**Computed maximum shift of a host atom and maximum gap near the Fermi level of point defects in crystals that contain tungsten**

Calculated maximum shift of a host atom and maximum gap near the Fermi level are given here for 7 point defects in crystals that contain tungsten. The method is PBE, and the program is CP2K 2026.2.

```
crystal   crystal structure                                                     defect  max. shift of a host atom (Å)  max. gap near the Fermi level (eV)
Cd2WMoO8                 P2                  O vacancy (site 4 of 4), cell of 23 atoms                           0.82                                1.44
WMoPb2O8                I-4                 Pb vacancy (site 2 of 2), cell of 23 atoms                           0.79                                2.02
W3TeS5                    –  W vacancy (next to 5 S and 1 Te), sheet, cell of 26 atoms                           0.49                                0.60
WO3                  P4/nmm                  O vacancy (next to 2 W), cell of 31 atoms                           0.18                                1.12
WSeS                      –                        Se vacancy, sheet, cell of 35 atoms                           0.16                                1.27
WS2                       –                   S-on-W antisite, sheet, cell of 36 atoms                           0.11                                0.53
W2MoS6                    –                  S-on-Mo antisite, sheet, cell of 36 atoms                           0.10                                0.57
```

- In most pairs of crystals, the one with the larger maximum shift of a host atom also has the larger maximum gap near the Fermi level.
- The tendency fails for the W vacancy in W3TeS5 and the Se vacancy in WSeS. The maximum shift of a host atom is 0.49 Å for the W vacancy in W3TeS5 and 0.16 Å for the Se vacancy in WSeS. The maximum gap near the Fermi level is 0.60 eV for the W vacancy in W3TeS5 and 1.27 eV for the Se vacancy in WSeS, so that of the W vacancy in W3TeS5 is smaller.
- The mean maximum shift of a host atom is 0.21 Å for crystals that contain sulfur. There are 4 of them. The remaining crystals average 0.60 Å.